Survey of electron affinity, band gap and ionisation energy across films that contain oxygen

Below are 10 films that contain oxygen. For each, the electron affinity, band gap and ionisation energy were calculated with optB86b-vdW, using VASP. Before these calculations, all structures were relaxed with PBEsol.

| crystal | crystal structure | film | electron affinity (eV) | band gap (eV) | ionisation energy (eV) |
|---|---|---|---|---|---|
| Ba2SO(11-20) | R-3m | 4.1 Å | 1.950 | 2.014 | 4.0 |
| ZrSiO4(101) | I4_1/a | 12.9 Å | 2.502 | 3.539 | 6.0 |
| Sr2SO3(100) | – | 10 Å, S at the surface | 3.495 | 1.801 | 5.3 |
| MgZnO2(11-20) | P3m1 | 4.9 Å | 3.623 | 2.240 | 5.9 |
| Sr2SeO3(100) | – | 10 Å, Se at the surface | 3.791 | 1.340 | 5.1 |
| YVO4(100) | I4_1/amd | 3.6 Å | 3.848 | 3.312 | 7.2 |
| TaAgO3(11-20) | R-3c | 11.0 Å | 3.909 | 1.925 | 5.8 |
| NbInO4(001) | P2/c | 7.7 Å | 4.103 | 2.638 | 6.7 |
| Ga2O3(0001) | R-3c | 9.0 Å | 4.235 | 2.908 | 7.1 |
| TiO2(100) | P4_2/mnm | 6.9 Å | 5.829 | 2.147 | 8.0 |

The band gap spans a range from 1.340 eV for Sr2SeO3(100) to 3.539 eV for ZrSiO4(101). Crystals with a larger band gap tend to have a higher ionisation energy as well. The rule is not strict. Not every pair follows this. ZrSiO4(101) has a band gap of 3.539 eV, and TiO2(100) one of 2.147 eV. The ionisation energy of ZrSiO4(101) is lower, however, at 6.0 eV compared with 8.0 eV.